VASP 6.6.1 calculations with PBEsol provided the Young's modulus and volume per atom of the 7 crystals of space group Cm in the table.

| crystal | Young's modulus (GPa) | volume per atom (Å³) |
|---|---|---|
| As2PN5 | 191.9 | 10.6 |
| Al2GaAsP2 | 114.9 | 21.2 |
| Al6As5P | 102.7 | 22.5 |
| Mg6BiAs3 | 52.6 | 22.8 |
| Ba2Mg4Sb3As | 67.3 | 30.3 |
| Cd2TeSe | 38.0 | 31.1 |
| MgCdTe2 | 33.0 | 33.8 |

MgCdTe2 has the largest volume per atom in the table, 33.8 Å³. The smallest value, 10.6 Å³, belongs to As2PN5. The table shows a tendency for the Young's modulus and the volume per atom to vary in opposite directions. Although Ba2Mg4Sb3As has a higher Young's modulus than Mg6BiAs3 (67.3 GPa and 52.6 GPa), its volume per atom of 30.3 Å³ is larger than the 22.8 Å³ of Mg6BiAs3. The 3 crystals that contain phosphorus have a mean volume per atom of 18.1 Å³, the others a mean of 29.5 Å³.